Each row is one of 6 crystals with the fcc structure. The transverse speed of sound, volume per atom and density of states at the Fermi level come from calculations with PBE. The program was CP2K 2026.2.

```json
[
  {"crystal": "Ni", "transverse speed of sound (km/s)": 3.3, "volume per atom (Å³)": 10.9, "DOS at the Fermi level (states/eV per atom)": 1.6},
  {"crystal": "Hf", "transverse speed of sound (km/s)": 1.9, "volume per atom (Å³)": 22.6, "DOS at the Fermi level (states/eV per atom)": 1.5},
  {"crystal": "Rh", "transverse speed of sound (km/s)": 3.6, "volume per atom (Å³)": 14.2, "DOS at the Fermi level (states/eV per atom)": 1.4},
  {"crystal": "Ir", "transverse speed of sound (km/s)": 3.2, "volume per atom (Å³)": 14.4, "DOS at the Fermi level (states/eV per atom)": 1.0},
  {"crystal": "Au", "transverse speed of sound (km/s)": 1.1, "volume per atom (Å³)": 17.9, "DOS at the Fermi level (states/eV per atom)": 0.3},
  {"crystal": "Ag", "transverse speed of sound (km/s)": 1.7, "volume per atom (Å³)": 17.8, "DOS at the Fermi level (states/eV per atom)": 0.3}
]
```

The largest volume per atom belongs to Hf, with 22.6 Å³. The smallest volume per atom belongs to Ni, with 10.9 Å³. Compare the transverse speed of sound with the volume per atom. In most cases the crystal whose transverse speed of sound is higher has the smaller volume per atom. Hf and Au break the pattern. With 1.9 km/s against 1.1 km/s, Hf has the higher transverse speed of sound. Its volume per atom of 22.6 Å³ is larger than the 17.9 Å³ of Au.